Calculated values, PBEsol in VASP: mean nearest-neighbour distance, electron affinity and ionisation energy for 9 films with (11-20) faces, one row per crystal.

```
crystal           crystal structure    film  mean nearest-neighbour distance (Å)  electron affinity (eV)  ionisation energy (eV)
Al3In2As5(11-20)                R3m   8.3 Å                                 2.48                   4.133                     5.2
MgSiO3(11-20)                   R3c   9.7 Å                                 1.75                   3.044                     6.7
KNbS2(11-20)               P6_3/mmc   6.8 Å                                 2.56                   2.450                     2.6
Pb2TeS(11-20)                  R-3m   8.7 Å                                 2.81                   3.671                     4.7
In2PN(11-20)                   P3m1   3.8 Å                                 2.16                   3.804                     5.4
GaInAs2(11-20)                 P3m1   6.2 Å                                 2.49                   4.453                     5.2
GaP(11-20)                 wurtzite  11.5 Å                                 2.33                   3.971                     5.4
InAlSb2(11-20)                  R3m   9.0 Å                                 2.70                   4.040                     4.8
CsLuS2(11-20)              P6_3/mmc   9.9 Å                                 2.77                   1.877                     4.0
```

Crystals with a higher ionisation energy mostly have a smaller mean nearest-neighbour distance, though not in every case. Compare Pb2TeS(11-20) and KNbS2(11-20). The ionisation energy of Pb2TeS(11-20) is higher (4.7 eV against 2.6 eV), and still its mean nearest-neighbour distance is larger (2.81 Å against 2.56 Å). Pb2TeS(11-20) has the largest mean nearest-neighbour distance in the table (2.81 Å), and MgSiO3(11-20) has the smallest mean nearest-neighbour distance (1.75 Å).